**Calculated density, band gap and volume per atom for crystals that contain sulfur**

With PBEsol in Quantum ESPRESSO, the density, band gap and volume per atom were calculated for 11 crystals that contain sulfur. The results are listed in the table. The column of mean atomic mass comes from the formula, not from the calculations.

| crystal | structure | mean atomic mass (u) | density (g/cm³) | band gap (eV) | volume per atom (Å³) |
|---|---|---|---|---|---|
| Pb4TeS3 | Cm | 132 | 6.54 | 0.797 | 33.4 |
| Ba3SrS4 | Pm-3m | 78 | 4.24 | 2.071 | 30.7 |
| La2TeS2 | I4/mmm | 94 | 5.39 | 1.067 | 28.9 |
| Hg5SeS4 | I-4m2 | 121 | 7.69 | 0.000 | 26.1 |
| Cd3SnS4 | P4/mmm | 73 | 5.89 | 0.000 | 20.6 |
| NaLiNb2S6 | R32 | 41 | 3.42 | 0.000 | 19.8 |
| ZnS | P3m1 | 49 | 4.22 | 2.096 | 19.2 |
| Bi2SO2 | P-3m1 | 96 | 8.78 | 1.621 | 18.2 |
| Cu8SeSO2 | F-43m | 54 | 5.56 | 1.179 | 16.2 |
| Zn4SO3 | Pm-3m | 43 | 6.28 | 0.783 | 11.3 |
| InBH4S | F-43m | 23 | 3.96 | 0.000 | 9.7 |

Crystals with a higher mean atomic mass mostly have a larger volume per atom as well. This is a tendency, not a strict rule. One exception is Bi2SO2 compared with Cd3SnS4: Bi2SO2 has the higher mean atomic mass of the two (96 u against 73 u), yet its volume per atom is smaller (18.2 Å³ against 20.6 Å³). Of these crystals, 3 contain oxygen. Their mean volume per atom is 15.2 Å³. For the others, it is 23.6 Å³.